Here we have 12 crystals of space group C2/c that contain oxygen, and the table gives their formation energy, mean nearest-neighbour distance and band gap as we calculate them with PBEsol in VASP. Unlike the other columns, the mean atomic mass follows from the formula rather than from the calculations.

```
crystal    mean atomic mass (u)  formation energy (eV/atom)  mean nearest-neighbour distance (Å)  band gap (eV)
La2FeCoO6                    49                      −2.453                               2.0140           0.00
NbAg3O4                      60                      −1.189                               1.9670           0.94
LiAuO2                       59                      −0.947                               1.9853           1.21
Pb2TeO5                      78                      −1.226                               2.0552           2.05
Ba2TeO5                      60                      −2.148                               2.1079           2.45
Sr2TeO5                      48                      −2.233                               2.0667           2.51
Ca2TeO5                      36                      −2.261                               2.0303           2.54
NbAlO4                       31                      −2.895                               1.8537           2.64
NaVO3                        24                      −2.355                               1.8154           3.19
PbSeO4                       58                      −0.934                               1.8237           3.30
Ga2Si2O7                     28                      −2.436                               1.6649           3.90
LiAlSi2O6                    19                      −2.890                               1.6882           5.45
```

LiAlSi2O6 has the largest band gap in the table, 5.45 eV, and La2FeCoO6 has the smallest, 0.00 eV. Band gap and mean atomic mass tend to pull in opposite directions here: a larger band gap usually comes with a lower mean atomic mass. One exception shows up with Ba2TeO5 and La2FeCoO6: Ba2TeO5 has the larger band gap (2.45 eV against 0.00 eV), and still its mean atomic mass is higher, 60 u against 49 u.